## Crystals that contain oxygen: volume per atom and band gap

The volume per atom and band gap shown here for 14 crystals that contain oxygen were not measured but calculated, with BEEF-vdW as implemented in VASP. Unlike the other columns, the mean atomic mass was derived from the formula of each crystal rather than calculated.

```
crystal	structure	volume per atom (Å³)	band gap (eV)	mean atomic mass (u)
BiO2	C2/c	15.178	1.11	80.33
LuSbO4	I4_1/a	12.659	2.21	60.12
ZrSnO4	Pmmn	11.925	1.68	45.66
Lu2Y2O	P4/mmm	23.643	0.00	108.75
KTaO3	cubic perovskite	13.162	2.18	53.61
In4CN2O	I-42m	16.779	0.00	64.41
SiGeO4	I4_1md	8.892	2.76	27.45
ScTaSn2O6	Fm-3m	13.754	2.03	55.93
Y3GaO	Pm-3m	20.973	0.00	70.49
Y2TaN3O	Immm	13.827	0.36	59.54
Ba3InO	Pm-3m	34.147	0.00	108.56
HfTiO	P2/c	14.059	0.00	80.79
CoPtO2	R-3m	10.757	0.00	71.50
Ta3VO10	P1	12.046	1.95	53.84
```

Crystals with a higher mean atomic mass generally had a smaller band gap. A comparison of LuSbO4 and ZrSnO4 gave a contrary result: LuSbO4 had a higher mean atomic mass (60.12 u, against 45.66 u for ZrSnO4), but its band gap was larger (2.21 eV, against 1.68 eV).